The table below lists formation energy and minimum optical phonon frequency for 9 crystals of space group P4/mmm, calculated with r2SCAN+rVV10 in the unnamed code. The mean atomic mass comes straight from the formula. It is not an output of the calculations.

| crystal | formation energy (eV/atom) | mean atomic mass (u) | min. optical phonon at Γ (cm⁻¹) |
|---|---|---|---|
| MgHfAl2O6 | -2.9743 | 35.3 | -219.40 |
| CaHfAl2O6 | -3.2641 | 36.9 | -207.35 |
| Y2Al8Co | -0.4582 | 41.1 | 115.66 |
| Ca2TaInO6 | -2.8093 | 47.2 | -155.76 |
| HfAl2PbO6 | -2.8051 | 53.6 | -215.97 |
| HfGe2SnO6 | -1.7118 | 53.8 | -244.44 |
| ScPb2SbO6 | -2.0746 | 67.7 | -131.39 |
| TaCo2Rh | -0.2486 | 100.4 | 142.09 |
| TaCo2Ir | -0.3110 | 122.8 | 131.55 |

A rough rule holds in this set. A higher minimum optical phonon frequency tends to come with a higher formation energy. Treat it as a tendency only. Here is a case that breaks the rule. CaHfAl2O6 has a minimum optical phonon frequency of -207.35 cm⁻¹, HfGe2SnO6 one of -244.44 cm⁻¹. So the minimum optical phonon frequency is higher for CaHfAl2O6. Its formation energy is -3.2641 eV/atom, though, and that is lower than -1.7118 eV/atom for HfGe2SnO6. Which crystal has the highest minimum optical phonon frequency? It is TaCo2Rh, at 142.09 cm⁻¹. The lowest belongs to HfGe2SnO6, at -244.44 cm⁻¹. Split the table in two. The 6 crystals that contain oxygen have a mean minimum optical phonon frequency of -195.72 cm⁻¹. The others have a mean of 129.77 cm⁻¹. Phonon frequencies should be real. Where the table shows a negative value, the frequency is in fact imaginary. That is the sign of a structure that is not stable in this form.